Table of ionisation energy, band gap and electron affinity for films with (11-20) faces

The table lists ionisation energy, band gap and electron affinity for 8 films with (11-20) faces. All values were calculated with TASK in VASP. Before these calculations, all structures were relaxed with HSE06.

| crystal | crystal structure | film | ionisation energy (eV) | band gap (eV) | electron affinity (eV) |
|---|---|---|---|---|---|
| MgZn2P2(11-20) | P-3m1 | 5.9 Å | 5.0 | 1.58 | 3.4 |
| In2O3(11-20) | R-3c | 11.0 Å | 6.6 | 1.87 | 4.8 |
| BaMg2As2(11-20) | P-3m1 | 13.4 Å | 4.1 | 2.45 | 1.6 |
| MgTe(11-20) | NiAs type | 6.3 Å | 5.7 | 2.76 | 2.9 |
| SrGeTeO6(11-20) | P312 | 10.2 Å | 7.1 | 3.20 | 3.9 |
| ZnAlAsSe(11-20) | R3m | 4.0 Å | 6.1 | 3.69 | 2.4 |
| GaSiO3(11-20) | P-31m | 7.0 Å | 7.6 | 4.88 | 2.7 |
| MgS(11-20) | wurtzite | 10.1 Å | 6.8 | 5.83 | 1.0 |

Crystals with a larger band gap mostly have a higher ionisation energy as well. The rule has exceptions. Compare MgTe(11-20) with In2O3(11-20). The band gap of MgTe(11-20) is larger: 2.76 eV against 1.87 eV. The ionisation energy of MgTe(11-20) is lower: 5.7 eV against 6.6 eV. The ionisation energy ranges from 4.1 eV for BaMg2As2(11-20) to 7.6 eV for GaSiO3(11-20). The 3 crystals that contain oxygen have a mean ionisation energy of 7.1 eV. For the others the mean is 5.5 eV.